# Table of Fermi velocities for crystals that contain nitrogen

The table lists Fermi velocities for 6 crystals that contain nitrogen, calculated with PW91 in ABINIT. Structures were relaxed beforehand with PBEsol. Mean atomic mass needs no calculation. The formula fixes it.

```
crystal  structure  mean Fermi velocity (×10⁵ m/s)  mean atomic mass (u)
NbMoN2       P-6m2                             4.0                    54
TiN      rock salt                             7.3                    31
TaVN2         P3m1                             2.6                    65
RuWCN         Pmm2                             3.1                    78
Ti2CN       P4/mmm                             6.1                    30
NbMoN2      P4/mmm                             5.6                    54
```

- A higher Fermi velocity tends to go with a lower mean atomic mass in this set.
- Counterexample: TiN, Fermi velocity 7.3 ×10⁵ m/s, mean atomic mass 31 u, against Ti2CN, Fermi velocity 6.1 ×10⁵ m/s, mean atomic mass 30 u. The Fermi velocity is higher for TiN, the mean atomic mass higher.
- The Fermi velocity is highest for TiN at 7.3 ×10⁵ m/s and lowest for TaVN2 at 2.6 ×10⁵ m/s.